## Calculated ionisation energy and band gap of films with (001) faces that contain chlorine

Listed below are ionisation energy and band gap for 11 films with (001) faces that contain chlorine. None of the values is measured, since all come from PBE calculations in GPAW.

| crystal | crystal structure | film | ionisation energy (eV) | band gap (eV) |
|---|---|---|---|---|
| Rb3B3H8Cl4(001) | – | 10 Å, Cl at the surface | 3.81 | 1.31 |
| CdSbS2Cl(001) | Pnma | 19.2 Å | 5.41 | 0.90 |
| AgCl(001) | rock salt | 14.0 Å | 5.51 | 1.00 |
| CsCl(001) | rock salt | 14.2 Å | 5.77 | 4.63 |
| CsRb2Cl3(001) | – | 11 Å, Rb at the surface | 5.91 | 4.38 |
| BiSeCl(001) | Pnma | 15.6 Å | 6.03 | 1.63 |
| CsTl2Cl3(001) | – | 11 Å, Tl at the surface | 6.18 | 3.35 |
| NaCl(001) | rock salt | 5.6 Å | 6.83 | 5.02 |
| CsAg2Cl3(001) | – | 11 Å, Ag at the surface | 6.99 | 1.37 |
| LiCl(001) | rock salt | 10.3 Å | 7.11 | 5.84 |
| KClO4(001) | Pnma | 3.7 Å | 7.24 | 5.45 |

The data show a tendency for the ionisation energy and the band gap to move together. A crystal with a higher ionisation energy mostly has a larger band gap. CsAg2Cl3(001) runs against this tendency when compared with CsCl(001). Its ionisation energy is higher, with 6.99 eV as opposed to 5.77 eV. Its band gap, however, is smaller, with 1.37 eV as opposed to 4.63 eV.

CsAg2Cl3(001) and LiCl(001) have nearly the same ionisation energy, 6.99 eV and 7.11 eV. Their band gaps differ clearly, at 1.37 eV and 5.84 eV. The ionisation energy ranges from 3.81 eV for Rb3B3H8Cl4(001) to 7.24 eV for KClO4(001).